**Sheets that contain sulfur: minimum direct gap and ionisation energy**

For 18 sheets that contain sulfur we compute the minimum direct gap and ionisation energy with PBE+D3(BJ), using GPAW, and collect the results in the table below.

| crystal | form | minimum direct gap (eV) | ionisation energy (eV) |
|---|---|---|---|
| ZrTiSn2S8 | 2 layers | 0.9 | 6.600 |
| ZrSn3S8 | single layer | 1.3 | 6.587 |
| TiS2 | 2 layers | 0.9 | 6.483 |
| ZrS2 | turned 180°, S over a deeper S | 1.6 | 6.350 |
| HfS2 | 3 layers | 1.9 | 6.321 |
| PdPtS4 | single layer | 1.3 | 6.320 |
| ZrHf2S6 | 4 layers | 1.6 | 6.308 |
| InS | turned 180°, S over In | 1.5 | 6.132 |
| PtS2 | parallel, S over S | 1.5 | 6.030 |
| HfTiS4 | single layer | 0.4 | 6.018 |
| GaS | turned 180°, S over Ga | 2.2 | 6.000 |
| Ta2S5 | single layer | 0.3 | 5.900 |
| Bi2S3 | parallel, S over a deeper S | 0.8 | 5.889 |
| Cu2WS4 | 3 layers | 1.9 | 5.696 |
| ZrHf2Se3S3 | 3 layers | 0.7 | 5.695 |
| Pt5Se8S2 | single layer | 1.3 | 5.634 |
| ReSeS | 2 layers | 1.3 | 5.212 |
| Au2WS4 | 3 layers | 1.0 | 5.084 |

Among these crystals, ZrTiSn2S8 has the highest ionisation energy, 6.600 eV, and Au2WS4 the lowest, 5.084 eV. Knowing the minimum direct gap of a crystal in this table tells little about its ionisation energy.